Results for crystals that contain tin: minimum direct gap and formation energy

In VASP, we ran PBEsol calculations on 17 crystals that contain tin. The table holds the resulting minimum direct gap and formation energy. The mean atomic mass follows from the formula of each crystal, so it is not a calculated result.

| crystal | structure | minimum direct gap (eV) | formation energy (eV/atom) | mean atomic mass (u) |
|---|---|---|---|---|
| CaSnF4 | R-3m | 3.8 | −3.07 | 39.1 |
| Si3SnO8 | Fmm2 | 3.5 | −2.46 | 27.6 |
| Sr2SnO4 | Cmce | 3.1 | −2.51 | 51.1 |
| HfSiSn2O8 | R3m | 2.8 | −2.15 | 47.7 |
| SnPbO3 | R3c | 2.2 | −1.50 | 74.8 |
| In2SiSnO7 | Cm | 2.1 | −1.95 | 44.4 |
| Ti2SnPb3O9 | P4/mmm | 1.7 | −2.08 | 65.3 |
| SiGeSn2O8 | I-4 | 1.6 | −1.92 | 38.8 |
| ZnCdGeSnO6 | R3 | 1.6 | −1.57 | 46.5 |
| TiSnN2 | Ima2 | 1.1 | −0.77 | 48.6 |
| HfTiSn2O6 | P4/mmm | 1.1 | −2.41 | 56.0 |
| Mg6SnO7 | R-3m | 1.0 | −2.50 | 26.9 |
| SrSnS3 | Pnma | 1.0 | −1.16 | 60.5 |
| ZnSn5O6 | Cm | 1.0 | −1.28 | 62.9 |
| Sc2SnTe4 | I-4m2 | 0.3 | −0.84 | 102.7 |
| Cs2SnI3Br3 | Fmm2 | 0.3 | −1.26 | 111.7 |
| OsSnO | Pmn2_1 | 0.2 | −0.18 | 108.3 |

The largest minimum direct gap in the table belongs to CaSnF4 and the smallest minimum direct gap to OsSnO. On the whole, the minimum direct gap falls as the formation energy rises: where the formation energy is higher, the minimum direct gap is mostly smaller. Not every pair fits. Take SnPbO3 (formation energy −1.50 eV/atom, minimum direct gap 2.2 eV) and Mg6SnO7 (formation energy −2.50 eV/atom, minimum direct gap 1.0 eV): SnPbO3 has the higher formation energy, yet its minimum direct gap is larger.